Calculated band gap, density and volume per atom of crystals of space group P3m1 that contain arsenic

The data set covers 8 crystals of space group P3m1 that contain arsenic. Their band gap, density and volume per atom are computed values, from r2SCAN+D3(BJ) calculations run in VASP. Mean atomic masses are included for reference and are derived from the formulae, not from the calculations.

| crystal | band gap (eV) | mean atomic mass (u) | density (g/cm³) | volume per atom (Å³) |
|---|---|---|---|---|
| In6SbAs5 | 0.0 | 99 | 5.620 | 29.19 |
| Cu2AsCl | 0.0 | 59 | 5.903 | 16.70 |
| Al2As3P4N3 | 0.0 | 37 | 2.267 | 27.14 |
| Bi5AsTe5Se4 | 0.3 | 138 | 7.410 | 30.98 |
| SnAsBr | 0.6 | 91 | 5.315 | 28.49 |
| Ga2AsP | 1.3 | 61 | 4.810 | 21.17 |
| AlGaAsP | 1.6 | 51 | 3.951 | 21.29 |
| Al2GaAs3 | 1.7 | 58 | 4.282 | 22.52 |

There is a broad tendency for a higher density to go with a higher mean atomic mass. One counter-example is Cu2AsCl, whose density of 5.903 g/cm³ is higher than the 5.315 g/cm³ of SnAsBr. Even so, its mean atomic mass is lower, at 59 u compared with 91 u.

Density is mean atomic mass over volume per atom, so the lower density of SnAsBr comes from the extra room its atoms take up (28.49 Å³, against 16.70 Å³ for Cu2AsCl), even though they are heavier. The values of density span from 2.267 g/cm³ (Al2As3P4N3) up to 7.410 g/cm³ (Bi5AsTe5Se4).